The volume per atom and effective electron mass of 12 crystals that contain scandium were calculated with LDA, using VASP, and are collected in the table. Unlike the other columns, the mean atomic mass comes directly from the formula.

```
crystal     structure  mean atomic mass (u)  volume per atom (Å³)  electron mass (mₑ)
LuSc2AlO6          R3                    39                 10.77               3.375
ScAlO3            R32                    24                  9.82               1.783
Sc2HfGeO7          Cm                    41                 13.01               1.603
LaYSc2O6           Cm                    41                 12.66               1.335
LaScO3          P-6m2                    46                 17.87               0.514
Y2ScGaN4           Pm                    44                 14.56               0.422
Sc2InN3          C2/m                    41                 11.39               0.415
Y2Sc2InN5        C2/m                    45                 12.44               0.341
ScAlGa2Se6         R3                    69                 21.23               0.315
ScGa2InO6       P-3m1                    40                 10.98               0.313
ScGa2N3         I-4m2                    38                 11.99               0.263
ScSb3Te5Se         Pm                   113                 29.40               0.227
```

There is a general tendency for the volume per atom to increase with the mean atomic mass. Compare Y2Sc2InN5 with Sc2HfGeO7: the mean atomic mass is 45 u and 41 u respectively, so Y2Sc2InN5 has the higher mean atomic mass, yet its volume per atom is smaller (12.44 Å³ against 13.01 Å³). The volume per atom ranges from 9.82 Å³ for ScAlO3 to 29.40 Å³ for ScSb3Te5Se.

Densities from LDA are usually a little high, because the volumes it gives are slightly smaller than measured.